**Table: mean nearest-neighbour distance, density and formation energy of crystals of space group P1 that contain selenium**

We look at 15 crystals of space group P1 that contain selenium. Their mean nearest-neighbour distance, density and formation energy were calculated with MACE-MPA-0. The code was MACE 0.3.16. Mean atomic mass comes from the formula alone. No calculation is needed.

| crystal | mean nearest-neighbour distance (Å) | density (g/cm³) | formation energy (eV/atom) | mean atomic mass (u) |
|---|---|---|---|---|
| La8Se7SO4 | 2.65 | 5.989 | −2.652 | 88 |
| GaAuGeTe3Se | 2.57 | 6.221 | −0.221 | 114 |
| La3Y3TaNbSe14 | 2.70 | 5.772 | −1.473 | 94 |
| Zr3HfSe8 | 2.69 | 6.420 | −1.203 | 90 |
| MgZnCd2Te2Se2 | 2.62 | 4.907 | −0.689 | 91 |
| Zn2CdSe2S | 2.46 | 4.893 | −0.699 | 72 |
| La8Se3S5O4 | 2.62 | 5.559 | −2.702 | 79 |
| MgZnCd2Te3Se | 2.64 | 4.955 | −0.636 | 97 |
| HfV3Se8 | 2.55 | 6.471 | −0.641 | 80 |
| ZnBeTeSe | 2.39 | 5.015 | −0.521 | 70 |
| Mg2InCuSe4 | 2.52 | 4.295 | −0.809 | 68 |
| MgZnCd2TeSe3 | 2.59 | 4.826 | −0.741 | 85 |
| La8SeS7O4 | 2.60 | 5.343 | −2.734 | 74 |
| Mg3ZnHg2Se6 | 2.57 | 5.052 | −0.808 | 84 |
| Ba4Se3S5 | 2.57 | 4.075 | −1.389 | 79 |

Mean atomic mass and mean nearest-neighbour distance tend to go together. Where the mean atomic mass is higher, the mean nearest-neighbour distance is usually larger too. GaAuGeTe3Se and La8Se7SO4 are one exception. The mean atomic mass of GaAuGeTe3Se is higher (114 u against 88 u). But its mean nearest-neighbour distance is smaller (2.57 Å against 2.65 Å).